Values of density of states near the Fermi level and volume per atom for 7 crystals that contain bismuth. They were calculated in VASP with PBE.

| crystal | structure | DOS within 0.2 eV of the Fermi level (states/eV per atom) | volume per atom (Å³) |
|---|---|---|---|
| Ga3Bi2As | Imm2 | 0.08 | 29.999 |
| In2Bi | cubic Laves | 0.62 | 29.711 |
| GaInBiP | Pmm2 | 0.15 | 29.639 |
| BiSbSe3 | Immm | 0.58 | 27.719 |
| Zn2PbBi | Pm | 0.41 | 24.445 |
| Pd2BiSb | P-6m2 | 0.49 | 22.224 |
| CuAg5Bi2 | Pmm2 | 0.38 | 20.525 |

In this table, density of states near the Fermi level and volume per atom show no clear relation. For density of states near the Fermi level, the top value is 0.62 states/eV per atom, for In2Bi. The bottom value is 0.08 states/eV per atom, for Ga3Bi2As.